For 10 films with (100) faces that contain oxygen, the table gives ionisation energy, surface energy and mean nearest-neighbour distance as calculated with PBE in GPAW.

```
crystal        crystal structure    film  ionisation energy (eV)  surface energy (J/m²)  mean nearest-neighbour distance (Å)
SiO2(100)                 rutile  10.6 Å                     8.6                   0.96                                 1.76
GeSnO4(100)                 Cmmm  13.1 Å                     7.9                   0.96                                 1.93
TiSiO4(100)               Pmn2_1   8.5 Å                     6.2                   1.26                                 1.75
CO2(100)                P4_12_12   4.1 Å                     8.1                  -1.07                                 1.25
NaAuO2(100)                 C2/m  11.9 Å                     5.5                   0.20                                 2.15
HfO2(100)               P4_2/nmc  14.4 Å                     5.7                   1.00                                 2.05
KLaTi2O6(100)              I-42m   8.3 Å                     5.9                   0.80                                 2.01
Na2HgO2(100)              I4/mmm   3.5 Å                     3.1                   0.33                                 2.06
HfGeO4(100)                 Cmmm  13.1 Å                     7.9                   0.82                                 1.93
ZrO2(100)                 Pca2_1  10.6 Å                     7.1                   1.10                                 2.02
```

At the top of the range, SiO2(100) reaches an ionisation energy of 8.6 eV. At the bottom stands Na2HgO2(100) with 3.1 eV. The mean nearest-neighbour distance and the ionisation energy tend to move in opposite directions: a crystal whose mean nearest-neighbour distance is larger usually has a lower ionisation energy. GeSnO4(100) runs against this: its mean nearest-neighbour distance is larger than that of TiSiO4(100) (1.93 Å against 1.75 Å), yet its ionisation energy, 7.9 eV, is higher than the 6.2 eV of TiSiO4(100).